### Computed mean nearest-neighbour distance and formation energy for a set of crystals of space group Pmm2

Listed: mean nearest-neighbour distance and formation energy of 11 crystals of space group Pmm2. All values were calculated with PBEsol in Quantum ESPRESSO.

| crystal | mean nearest-neighbour distance (Å) | formation energy (eV/atom) |
|---|---|---|
| Ag2AuPd | 2.802 | -0.07 |
| Ca2Mg2As2IBr | 2.695 | -0.98 |
| GaIn3SbAs3 | 2.582 | -0.16 |
| Sr2HfPbO6 | 2.166 | -2.57 |
| Sr2ZrPbO6 | 2.166 | -2.53 |
| AlGaSbN | 2.134 | -0.18 |
| AlGaAsN | 2.092 | -0.37 |
| AlGaPN | 2.063 | -0.52 |
| Zr2HfGeO8 | 2.004 | -2.94 |
| ZrHf2GeO8 | 2.004 | -2.98 |
| Ti3NbO8 | 1.868 | -2.95 |

Crystals with a higher formation energy mostly have a larger mean nearest-neighbour distance as well. An exception is AlGaSbN: its formation energy is higher than that of Ca2Mg2As2IBr (-0.18 eV/atom against -0.98 eV/atom), yet its mean nearest-neighbour distance is smaller (2.134 Å against 2.695 Å).

A further exception is found for AlGaPN and Sr2HfPbO6: AlGaPN has the higher formation energy (-0.52 eV/atom against -2.57 eV/atom), yet its mean nearest-neighbour distance is smaller than that of Sr2HfPbO6 (2.063 Å against 2.166 Å). A steady rise in the mean nearest-neighbour distance is found down the group in AlGaPN 2.063 Å, AlGaAsN 2.092 Å, AlGaSbN 2.134 Å.